The table lists minimum direct gaps for 17 crystals that contain sodium, calculated with HSE06@PBE in GPAW. Structural relaxation was carried out in advance with PBEsol, and the values were calculated for those structures. The mean atomic mass is not a result of the calculations, but follows directly from the chemical formula.

```
crystal            structure  mean atomic mass (u)  minimum direct gap (eV)
NaH2N                   Fddd                    10                    3.287
Na3TaNb2O9              Cmmm                    39                    3.969
NaTaN2                  R-3m                    58                    3.167
NaZnSiHO4         P2_12_12_1                    23                    5.415
NaTaO3                P4/mbm                    50                    4.548
Cs2NaAlCl6             Fm-3m                    53                    5.590
NaSrIn3P4              P-43m                    64                    0.949
Na3As                  Fm-3m                    36                    0.850
Na2Li2SO                R-3m                    18                    2.903
KNaTa2O6                Amm2                    52                    4.173
NaNbO3      cubic perovskite                    33                    4.310
NaN3                    C2/m                    16                    5.658
K2Na2Cl2O             I4/mmm                    30                    2.708
Na3GaO3                 C2/m                    27                    4.192
NaTlH2O2                  Pm                    44                    3.160
Na2Li2SO                 R3m                    18                    3.350
NaSnN                 P6_3mc                    52                    2.208
```

No clear connection between minimum direct gap and mean atomic mass can be seen among these crystals. Of all the entries, NaN3 reaches the largest minimum direct gap and Na3As the smallest, with 5.658 eV and 0.850 eV respectively. With minimum direct gaps of 5.590 eV and 5.658 eV, Cs2NaAlCl6 and NaN3 are almost alike in this respect, but the mean atomic mass is 53 u for Cs2NaAlCl6 and 16 u for NaN3.